# Table of effective electron mass and effective hole mass for crystals that contain zinc

For 8 crystals that contain zinc, the effective electron mass and effective hole mass were calculated with revPBE using GPAW 26.7.0. The values are given below. The structures used were not relaxed with the present method but had been relaxed earlier with PBEsol. Unlike the other columns, the mean atomic mass is taken from the formula rather than from the calculations.

| crystal | electron mass (mₑ) | hole mass (mₑ) | mean atomic mass (u) |
|---|---|---|---|
| ZnTl2GeSe4 (I-42m) | 0.4 | 0.506 | 107.8 |
| Zn2HgS3 (I-4m2) | 0.1 | 0.299 | 71.3 |
| MgZn2Se3 (P3m1) | 0.1 | 0.370 | 65.3 |
| MgZn2HgS4 (P3m1) | 0.2 | 0.478 | 60.5 |
| MgZnSeS (P3m1) | 0.2 | 0.500 | 50.2 |
| ZnSnO3 (R32) | 0.2 | 1.708 | 46.4 |
| MgZn2S3 (I-4m2) | 0.2 | 0.491 | 41.9 |
| MgZn2CdO4 (P3m1) | 0.2 | 0.727 | 41.4 |

A larger effective electron mass mostly goes together with a larger effective hole mass in this table. An exception is found for ZnTl2GeSe4 and ZnSnO3: ZnTl2GeSe4 has the larger effective electron mass of the two (0.4 mₑ against 0.2 mₑ), yet its effective hole mass is smaller (0.506 mₑ against 1.708 mₑ). In terms of effective hole mass, ZnSnO3 comes out on top with 1.708 mₑ, and Zn2HgS3 at the bottom with 0.299 mₑ. A mean effective hole mass of 0.442 mₑ is obtained for the 4 crystals that contain sulfur, compared with 0.828 mₑ for the others.